The volume per atom and density of crystals of two elements

With PBE in VASP, the volume per atom and density were calculated for 7 crystals of two elements. The results are listed in the table. The mean atomic mass was not calculated here. It is given by the chemical formula alone.

\begin{tabular}{lrrr}
\hline
crystal & mean atomic mass (u) & volume per atom (Å³) & density (g/cm³) \\
\hline
Sr3Sc (I4/mmm) & 77.0 & 44.77 & 2.9 \\
Bi2Te (P42\_12) & 181.9 & 40.46 & 7.5 \\
Sn2C (I4/mmm) & 83.1 & 21.41 & 6.4 \\
CrSn (P4/mmm) & 85.4 & 18.07 & 7.8 \\
TaGe3 (P4/mmm) & 99.7 & 17.23 & 9.6 \\
MnSi4 (Im-3m) & 33.5 & 14.89 & 3.7 \\
Ti3H2 (P-62m) & 29.1 & 10.99 & 4.4 \\
\hline
\end{tabular}

The density ranges from 2.9 g/cm³ for Sr3Sc to 9.6 g/cm³ for TaGe3. A tendency is seen between mean atomic mass and density. Where the mean atomic mass is higher, the density is mostly higher too. One exception is Sr3Sc compared with Ti3H2: Sr3Sc has the higher mean atomic mass of the two (77.0 u against 29.1 u), yet its density is lower (2.9 g/cm³ against 4.4 g/cm³). Sr3Sc is less dense than Ti3H2, although its atoms are heavier. This is explained by the room they take up. The volume per atom is 44.77 Å³ for Sr3Sc, against 10.99 Å³ for Ti3H2. Since density is mean atomic mass divided by volume per atom, the larger volume accounts for the difference.